Calculated values of work function, surface energy and density of states near the Fermi level across films that contain nickel

For 8 films that contain nickel, we calculated the work function, surface energy and density of states near the Fermi level with optB88-vdW, using SIESTA, and the results are collected in the table below.

| crystal | crystal structure | film | work function (eV) | surface energy (J/m²) | DOS within 0.2 eV of the Fermi level (states/eV per atom) |
|---|---|---|---|---|---|
| NiCu(11-20) | R-3m | 7.4 Å | 4.4 | 2.5 | 1.24 |
| Ni3Sn4(110) | C2/m | 7.6 Å | 4.4 | 1.2 | 0.70 |
| CoNi(10-10) | R-3m | 5.6 Å | 4.5 | 2.9 | 1.46 |
| TiVNiGe(100) | Pmn2_1 | 4.2 Å | 4.5 | 1.8 | 1.23 |
| Ni2SiGe(010) | Pmn2_1 | 10.7 Å | 4.7 | 1.8 | 0.47 |
| CoNiCu(010) | Imm2 | 8.8 Å | 4.7 | 2.4 | 1.26 |
| NiSi(100) | Pnma | 10.3 Å | 4.8 | 2.3 | 0.41 |
| NiPtRu2(110) | Pmmm | 4.3 Å | 5.4 | 2.2 | 1.70 |

The data give no clear sign that the density of states near the Fermi level depends on the work function in this set.